**Mean nearest-neighbour distance, electron affinity and band gap of films that contain tantalum from calculation**

The following table summarizes the mean nearest-neighbour distance, electron affinity and band gap calculated for 9 films that contain tantalum, where every calculation used PBEsol in VASP.

```
crystal	crystal structure	film	mean nearest-neighbour distance (Å)	electron affinity (eV)	band gap (eV)
ScTaO4(100)	I-4m2	3.9 Å	1.93	3.2	4.14
TaInO4(010)	P2/c	17.4 Å	1.96	3.9	3.14
MgTa2O6(001)	P4_2/mnm	9.2 Å	1.89	5.0	2.58
Li2TaSbO6(11-20)	R-3	10.3 Å	1.93	4.8	2.32
Ta2O5(100)	Pmmn	5.8 Å	1.90	3.8	2.30
TaNbO5(010)	P2_1/m	9.6 Å	1.88	4.2	2.04
ErTaO4(100)	I-4m2	8.0 Å	1.96	5.3	0.68
TaSeN(001)	P2_1/c	5.6 Å	2.11	5.3	0.32
TaFeO4(001)	P2_1/c	5.1 Å	1.87	5.8	0.21
```

The electron affinity tends to decrease as the band gap increases, so that crystals whose band gap is larger mostly show a smaller electron affinity. This trend does not hold for every pair, however. Of MgTa2O6(001) and Ta2O5(100), MgTa2O6(001) has the larger band gap (2.58 eV against 2.30 eV), yet its electron affinity (5.0 eV) is larger than that of Ta2O5(100) (3.8 eV). The band gap is largest for ScTaO4(100) (4.14 eV) and smallest for TaFeO4(001) (0.21 eV).